**Computed band gaps of selected crystals of space group P4mm**

Using SIESTA 5.4.2 with PBEsol, the band gaps of 6 crystals of space group P4mm were calculated, and they are listed in the following table. Before these calculations, the structures were relaxed with a different method, LDA. The mean atomic mass is taken from the formula, so it is not an output of the calculations.

```
crystal     band gap (eV)  mean atomic mass (u)
HfTiPb2O6            2.37                 73.68
Na2Cu2TeSe           0.38                 63.27
Na2Au2TeSe           0.00                107.75
Na2Ag2TeSe           0.19                 78.05
Na2Li2TeSe           2.13                 44.41
HfCrW2N2             0.00                104.36
```

For Na2Cu2TeSe 0.38 eV, Na2Ag2TeSe 0.19 eV, Na2Au2TeSe 0.00 eV, one element goes down its group from crystal to crystal, and each step lowers the band gap. The mean atomic mass and the band gap tend to move in opposite directions: a higher mean atomic mass usually goes with a smaller band gap. An exception is HfTiPb2O6, whose mean atomic mass of 73.68 u is higher than that of Na2Cu2TeSe (63.27 u), while its band gap, 2.37 eV, is larger than that of Na2Cu2TeSe, 0.38 eV.